Mean nearest-neighbour distance and Debye temperature across crystals that contain zinc

I ran PET-OMat-S+D3(BJ) calculations in UPET for 12 crystals that contain zinc. The table gives their mean nearest-neighbour distance and Debye temperature.

| crystal | structure | mean nearest-neighbour distance (Å) | elastic Debye temperature (K) |
|---|---|---|---|
| ZnAlSbTe | R3m | 2.631 | 247.42 |
| Y4MgZnS8 | F-43m | 2.504 | 310.26 |
| MgZn3Be2Se6 | P31m | 2.329 | 303.32 |
| Zn2CdTeSe2 | P3m1 | 2.530 | 205.51 |
| Zn2Hg3Te4Se | Cm | 2.645 | 159.85 |
| Mg3Zn3TeSe5 | P31m | 2.498 | 235.01 |
| Zn2BeS3 | R3m | 2.205 | 414.51 |
| ZnO | wurtzite | 1.989 | 407.13 |
| MgZnSi2As4 | I-4 | 2.400 | 341.71 |
| ZnHg3Se4 | Cm | 2.564 | 152.60 |
| ZnTe | wurtzite | 2.636 | 207.83 |
| ZnHgSe2 | Cm | 2.511 | 183.83 |

The largest mean nearest-neighbour distance belongs to Zn2Hg3Te4Se, with 2.645 Å. The smallest belongs to ZnO, with 1.989 Å. Crystals with a larger mean nearest-neighbour distance mostly have a lower Debye temperature. It is a tendency, not a strict rule. ZnAlSbTe and ZnHgSe2 go against this. ZnAlSbTe has the larger mean nearest-neighbour distance, 2.631 Å against 2.511 Å. Yet its Debye temperature is higher, 247.42 K against 183.83 K. Y4MgZnS8 and ZnHgSe2 have nearly the same mean nearest-neighbour distance, 2.504 Å and 2.511 Å. Their Debye temperature differs clearly, 310.26 K against 183.83 K.